Young's modulus and Poisson's ratio, computed for crystals of space group P-4m2

For 18 crystals of space group P-4m2, this entry gives Young's modulus and Poisson's ratio as obtained from PET-MAD-S 1.6+D3(BJ) calculations in UPET 0.3.1.

\begin{tabular}{lrr}
\hline
crystal & Young's modulus (GPa) & Poisson's ratio \\
\hline
GaBN2 & 443 & 0.2344 \\
Li2Zn2AsP & 126 & 0.1771 \\
Al2AsP & 109 & 0.2564 \\
GaIn5P6 & 86 & 0.2921 \\
Al2SbAs & 85 & 0.2642 \\
Zn2SeS & 84 & 0.3017 \\
GaIn2As2P & 83 & 0.2820 \\
In4SbAsP2 & 67 & 0.3089 \\
In3CuP2Te2 & 64 & 0.3158 \\
In2SbP & 63 & 0.3069 \\
GaIn5Sb6 & 58 & 0.2852 \\
InAlSb2 & 58 & 0.2982 \\
Mg2SeS & 51 & 0.3423 \\
Cd2SeS & 40 & 0.3835 \\
Cd2TeSe & 37 & 0.3605 \\
Hg2SeS & 34 & 0.3915 \\
MgZnCl4 & 23 & 0.3028 \\
CdHgI4 & 15 & 0.3223 \\
\hline
\end{tabular}

Of the crystals listed, Hg2SeS has the highest Poisson's ratio, 0.3915, and Li2Zn2AsP the lowest, 0.1771. In most cases, a crystal whose Poisson's ratio is higher has a lower Young's modulus. Mg2SeS runs against this tendency: its Poisson's ratio of 0.3423 is higher than that of MgZnCl4 (0.3028), yet its Young's modulus, 51 GPa, is higher than the 23 GPa of MgZnCl4. In the comparison of In4SbAsP2 with GaIn5Sb6, too, the tendency does not hold. With 0.3089, In4SbAsP2 has the higher Poisson's ratio of the two (GaIn5Sb6: 0.2852), yet its Young's modulus of 67 GPa is higher than the 58 GPa found for GaIn5Sb6.